Results for crystals of space group C2/m: formation energy, effective electron mass, effective hole mass and band gap

Below are the formation energy, effective electron mass, effective hole mass and band gap of 6 crystals of space group C2/m. They were calculated, not measured. The method was r2SCAN, and the program was VASP.

| crystal | formation energy (eV/atom) | electron mass (mₑ) | hole mass (mₑ) | band gap (eV) |
|---|---|---|---|---|
| BeSn2Pb3Te6 | -0.28 | 0.2 | 0.2 | 0.31 |
| YSc2AlN4 | -1.80 | 0.3 | 0.4 | 0.77 |
| Mg4Cd3O7 | -2.18 | 0.3 | 1.2 | 1.60 |
| K4Ag2AsP | -0.47 | 0.4 | 1.9 | 1.46 |
| Sc2Si2O7 | -3.48 | 2.0 | 3.1 | 4.94 |
| Ca2LaRuO6 | -2.65 | 1.1 | 3.2 | 0.96 |

Sc2Si2O7 has the largest band gap of the table, 4.94 eV. BeSn2Pb3Te6 has the smallest, 0.31 eV. The table shows a tendency. A larger band gap usually comes with a lower formation energy. Compare Mg4Cd3O7 with Ca2LaRuO6. Mg4Cd3O7 has the larger band gap of the two, 1.60 eV against 0.96 eV. Its formation energy is still higher, -2.18 eV/atom against -2.65 eV/atom. This pair is an exception. Taken together, the 3 crystals that contain oxygen average 2.50 eV in band gap. The remaining crystals average 0.85 eV.

Whether all of these crystals can be made is not settled by calculations of this kind. Some are known only on paper.